**Calculated minimum direct gaps of crystals of space group P2_1/c**

Listed below are 6 crystals of space group P2_1/c together with their minimum direct gaps. These values were obtained from mBJ calculations in VASP. The crystal structures used here had previously been relaxed with PBEsol. The mean atomic mass is not a calculated result. It follows directly from the chemical formula.

| crystal | minimum direct gap (eV) | mean atomic mass (u) |
|---|---|---|
| Sn2P2O7 | 4.3 | 37.40 |
| PbS2O5 | 5.2 | 43.91 |
| Sn2As2O7 | 3.1 | 45.39 |
| ZrS2 | 1.4 | 51.78 |
| Sn2Sb2O7 | 2.7 | 53.90 |
| K5SnAs3 | 1.8 | 59.89 |

Of the crystals in the table, PbS2O5 has the largest minimum direct gap, at 5.2 eV, and ZrS2 has the smallest, at 1.4 eV. A tendency is apparent: where the mean atomic mass is higher, the minimum direct gap is usually smaller.

One exception is PbS2O5, compared with Sn2P2O7. Although the mean atomic mass of PbS2O5 is higher (43.91 u against 37.40 u), its minimum direct gap (5.2 eV) is larger than that of Sn2P2O7 (4.3 eV). Where only one element changes, moving down a group of the periodic table, the minimum direct gap falls at each step: Sn2P2O7 4.3 eV, Sn2As2O7 3.1 eV, Sn2Sb2O7 2.7 eV.